We calculated the band gaps of 14 crystals that contain chlorine with PBE in CP2K. The results are collected in the table. The structures used here had been relaxed with PBEsol in a previous step. Unlike the other columns, the mean atomic mass requires no calculation beyond the formula.

```json
[
  {"crystal": "Cs2NaSbCl6 (P4/mmm)", "band gap (eV)": 1.071, "mean atomic mass (u)": 62.3},
  {"crystal": "BaClF (P4/nmm)", "band gap (eV)": 5.386, "mean atomic mass (u)": 63.9},
  {"crystal": "CaH2CClO3 (C2/m)", "band gap (eV)": 3.566, "mean atomic mass (u)": 17.2},
  {"crystal": "Cu4BrCl3 (P4/mmm)", "band gap (eV)": 0.000, "mean atomic mass (u)": 55.1},
  {"crystal": "PbBiClO2 (Cmcm)", "band gap (eV)": 1.975, "mean atomic mass (u)": 96.7},
  {"crystal": "RbInBrCl (P4mm)", "band gap (eV)": 2.559, "mean atomic mass (u)": 78.9},
  {"crystal": "Rb2LiInCl6 (P4/mmm)", "band gap (eV)": 1.099, "mean atomic mass (u)": 50.5},
  {"crystal": "RbSn2PCl6 (P4/mmm)", "band gap (eV)": 0.000, "mean atomic mass (u)": 56.7},
  {"crystal": "K2OsBr3Cl3 (Fmm2)", "band gap (eV)": 0.000, "mean atomic mass (u)": 68.3},
  {"crystal": "Ag4BN2Cl (P4/mmm)", "band gap (eV)": 0.244, "mean atomic mass (u)": 63.2},
  {"crystal": "K2ReCl6 (Fm-3m)", "band gap (eV)": 0.974, "mean atomic mass (u)": 53.0},
  {"crystal": "NaAgCl2 (R-3m)", "band gap (eV)": 2.528, "mean atomic mass (u)": 50.4},
  {"crystal": "Cs2TiBr2Cl4 (Imm2)", "band gap (eV)": 1.602, "mean atomic mass (u)": 68.4},
  {"crystal": "Li6ICl5 (Cmmm)", "band gap (eV)": 5.581, "mean atomic mass (u)": 28.8}
]
```

With nearly equal mean atomic mass, 63.9 u for BaClF and 63.2 u for Ag4BN2Cl, the two crystals still differ clearly in band gap, 5.386 eV compared with 0.244 eV. For these crystals, the mean atomic mass and the band gap appear unrelated.